This table reports calculated lattice parameter b, formation energy and lattice parameter a for 11 crystals of space group P2/m that contain carbon. All values come from PET-MAD-S 1.6 calculations performed in UPET.

```json
[
  {"crystal": "AlAgB4C4", "b (Å)": 2.753, "formation energy (eV/atom)": -0.0112, "a (Å)": 4.6924},
  {"crystal": "InAgB4C4", "b (Å)": 2.761, "formation energy (eV/atom)": 0.2095, "a (Å)": 4.6918},
  {"crystal": "GaAgB4C4", "b (Å)": 2.761, "formation energy (eV/atom)": 0.1309, "a (Å)": 4.6984},
  {"crystal": "Ta2Mo2CN", "b (Å)": 3.033, "formation energy (eV/atom)": -0.5492, "a (Å)": 4.8481},
  {"crystal": "Ti8CN3", "b (Å)": 3.043, "formation energy (eV/atom)": -1.3179, "a (Å)": 4.9675},
  {"crystal": "HfTaC2", "b (Å)": 3.212, "formation energy (eV/atom)": -0.9531, "a (Å)": 5.5657},
  {"crystal": "Hf3Nb3CN5", "b (Å)": 3.169, "formation energy (eV/atom)": -1.4535, "a (Å)": 5.5509},
  {"crystal": "Ta2W2CN", "b (Å)": 3.035, "formation energy (eV/atom)": -0.4588, "a (Å)": 4.8266},
  {"crystal": "Li3AuB4C4", "b (Å)": 2.737, "formation energy (eV/atom)": -0.2216, "a (Å)": 4.7760},
  {"crystal": "Ta5NbV2C8", "b (Å)": 3.114, "formation energy (eV/atom)": -0.6826, "a (Å)": 6.2132},
  {"crystal": "AgAuB4C4", "b (Å)": 2.720, "formation energy (eV/atom)": 0.2366, "a (Å)": 4.6978}
]
```

On the whole, a higher formation energy is accompanied by a smaller lattice parameter a. One departure from the trend concerns Ta5NbV2C8 and Ti8CN3. With −0.6826 eV/atom against −1.3179 eV/atom, Ta5NbV2C8 has the higher formation energy, but its lattice parameter a (6.2132 Å) is larger than that of Ti8CN3 (4.9675 Å). AgAuB4C4 shows the highest formation energy in the set, 0.2366 eV/atom, while the lowest formation energy, −1.4535 eV/atom, is found for Hf3Nb3CN5. Averaged over the 5 crystals that contain boron, the formation energy is 0.0688 eV/atom. The remaining crystals average −0.9025 eV/atom. Moving down the group for the element that varies gives AlAgB4C4 −0.0112 eV/atom, GaAgB4C4 0.1309 eV/atom, InAgB4C4 0.2095 eV/atom, with an increase in formation energy at every step.

Calculations of this kind do not establish whether all of these crystals can be made, and some of them exist only on paper.